# Calculated net spin moment per atom, formation energy and volume per atom for crystals that contain oxygen

The workflow computed net spin moment per atom, formation energy and volume per atom for 13 crystals that contain oxygen. It used PBE+U as the method and VASP as the program. The results are collected in the following table.

```
crystal	net moment per atom (μB)	formation energy (eV/atom)	volume per atom (Å³)
BaFe2Ge2O8 (P-3c1)	0.000	-2.188	17.20
K3Co2O4 (Cmcm)	0.333	-1.494	16.85
RbNi2O3 (P-1)	0.500	-1.115	16.71
V2Hg2OF6 (I4_1/amd)	0.002	-2.337	14.80
V4Bi2O9 (Pbam)	0.533	-2.198	14.53
NaSr2Fe3O6 (Fmmm)	0.000	-1.991	14.41
SrEuNb4O12 (Amm2)	0.389	-3.167	14.36
Ba6V5PtO18 (P1)	0.167	-2.741	13.54
Mn4SiSnO8 (I-4m2)	0.000	-2.236	11.88
Y2MnAsO7 (Imma)	0.364	-2.896	11.72
Zn4GaCoO7 (P6_3/mmc)	0.308	-1.725	11.71
LiMgCr3O7 (P2_1/m)	0.583	-2.266	10.86
Al2FeSbO6 (R3)	0.000	-2.412	10.65
```

Mn4SiSnO8 and Zn4GaCoO7 stand close together in volume per atom, at 11.88 Å³ and 11.71 Å³. In net spin moment per atom they are clearly apart, at 0.000 μB and 0.308 μB. Knowing the volume per atom of a crystal in this table says little about its net spin moment per atom. Averaged over the 3 crystals that contain iron, the net spin moment per atom is 0.000 μB. Averaged over the others, it is 0.318 μB.